## Minimum direct gap, ionisation energy and energy above the bulk for a set of single layers

For 11 single layers, the minimum direct gap, ionisation energy and energy above the bulk were calculated with PBEsol+D3(BJ), using SIESTA, and are given in the following table.

| crystal | minimum direct gap (eV) | ionisation energy (eV) | energy above the bulk (J/m²) |
|---|---|---|---|
| MgBr2 | 5.239 | 7.15 | 0.39 |
| ZnCdCl4 | 4.419 | 7.89 | 0.33 |
| LiBiBr2Cl2 | 3.238 | 6.73 | 0.37 |
| MgCdH4O4 | 2.979 | 4.16 | 1.02 |
| CdH2O2 | 2.450 | 4.37 | 0.97 |
| GaSe | 2.414 | 5.90 | 0.48 |
| InTe | 1.955 | 5.43 | 0.55 |
| Bi2Se3 | 1.383 | 5.96 | 0.76 |
| Bi2Te3 | 1.315 | 5.33 | 0.82 |
| Bi3SbTe6 | 1.191 | 5.17 | 0.81 |
| SnSe2 | 1.154 | 5.99 | 0.67 |

The highest ionisation energy in the table belongs to ZnCdCl4, with 7.89 eV, and the lowest to MgCdH4O4, with 4.16 eV. The energy above the bulk and the ionisation energy tend to move in opposite directions across the table. The tendency does not hold for Bi2Se3 and InTe. With an energy above the bulk of 0.76 J/m², Bi2Se3 exceeds InTe (0.55 J/m²), but the ionisation energy of Bi2Se3, 5.96 eV, is higher than that of InTe, 5.43 eV. Likewise, SnSe2 has a higher energy above the bulk than GaSe, at 0.67 J/m² compared with 0.48 J/m², but the ionisation energy of SnSe2 (5.99 eV) is higher than that of GaSe (5.90 eV).